The table lists the densities of states at the Fermi level of 9 crystals that contain copper, as calculated at the PBE level with CP2K. The column for the mean atomic mass is given by the formula and does not depend on the calculations.

```
crystal             DOS at the Fermi level (states/eV per atom)  mean atomic mass (u)
NiCuSi4 (R-3m)                                              0.3                 39.10
NiCu (I4_1/amd)                                             1.0                 61.12
AlInFe2Cu2 (P-6m2)                                          0.9                 63.43
GaInCuO4 (R3m)                                              0.1                 44.58
AlInCu2Pt2 (P-6m2)                                          0.3                109.84
ZrNbCu2 (Pmma)                                              1.2                 77.81
GaInCu2Pd2 (P-6m2)                                          0.4                 87.41
GaInCo2Cu2 (P-6m2)                                          0.6                 71.58
GaNi2Cu2Ag3 (Pmmm)                                          0.3                 79.73
```

The extremes of the density of states at the Fermi level are given by ZrNbCu2 with 1.2 states/eV per atom at the upper end and by GaInCuO4 with 0.1 states/eV per atom at the lower end. Within this table, the density of states at the Fermi level shows no recognisable trend with the mean atomic mass. When the crystals are divided according to whether they contain gallium, mean densities of states at the Fermi level of 0.3 states/eV per atom (for the 4 that do) and 0.7 states/eV per atom (for the others) are found.

Such calculations leave open whether all of these crystals can be produced, and some of them exist only on paper.